**Maximum zone-centre phonon frequency without LO shift and mean nearest-neighbour distance of crystals of three elements**

Calculated maximum zone-centre phonon frequency without LO shift and mean nearest-neighbour distance of 9 crystals of three elements. Method PBE, program SIESTA 5.4.2.

| crystal | structure | max. phonon at Γ, no LO shift (cm⁻¹) | mean nearest-neighbour distance (Å) |
|---|---|---|---|
| GaInSb2 | R-3m | 115 | 2.9659 |
| In3Sb2As | I-4m2 | 189 | 2.7975 |
| In2SbAs | P3m1 | 198 | 2.7471 |
| CaClF | P4/nmm | 334 | 2.5751 |
| NaAgO | P4/nmm | 368 | 2.3879 |
| NiIrSi2 | Pmn2_1 | 463 | 2.3700 |
| InCuO2 | P6_3/mmc | 674 | 1.9508 |
| MgGeN2 | P3m1 | 775 | 1.9106 |
| ScBN2 | P-4m2 | 778 | 1.7874 |

The largest mean nearest-neighbour distance belongs to GaInSb2 at 2.9659 Å, the smallest mean nearest-neighbour distance to ScBN2 at 1.7874 Å. Maximum zone-centre phonon frequency without LO shift and mean nearest-neighbour distance rank the crystals in opposite orders, without exception.